Table of ionisation energy and mean nearest-neighbour distance for films with (100) faces

Each row of the table is one of 9 films with (100) faces. The columns give the ionisation energy and mean nearest-neighbour distance. All entries were obtained with PBE in Quantum ESPRESSO.

\begin{tabular}{lrrrr}
\hline
crystal & crystal structure & film & ionisation energy (eV) & mean nearest-neighbour distance (Å) \\
\hline
SiGeO4(100) & C2 & 4.2 Å & 8.2 & 1.6610 \\
SiGeN2O(100) & P2\_1 & 9.7 Å & 6.7 & 1.6909 \\
TaSi2BiO8(100) & I-4m2 & 10.3 Å & 6.6 & 1.7360 \\
ZrTiO4(100) & Pmn2\_1 & 3.9 Å & 7.5 & 1.8484 \\
AlGaO3(100) & C2/m & 5.2 Å & 6.7 & 1.8535 \\
LaCuSO(100) & P4/nmm & 4.0 Å & 4.3 & 2.2914 \\
LaCuSeO(100) & P4/nmm & 4.1 Å & 4.0 & 2.3544 \\
SrBiBrO2(100) & Cmcm & 8.8 Å & 5.7 & 2.4381 \\
Mg6SiGe2(100) & Immm & 4.5 Å & 3.8 & 2.7010 \\
\hline
\end{tabular}

The highest ionisation energy in the table belongs to SiGeO4(100), with 8.2 eV. The lowest belongs to Mg6SiGe2(100), with 3.8 eV. The table shows a tendency. A larger mean nearest-neighbour distance usually comes with a lower ionisation energy. Compare ZrTiO4(100) with SiGeN2O(100). ZrTiO4(100) has the larger mean nearest-neighbour distance of the two, 1.8484 Å against 1.6909 Å. Its ionisation energy is still higher, 7.5 eV against 6.7 eV. This pair is an exception.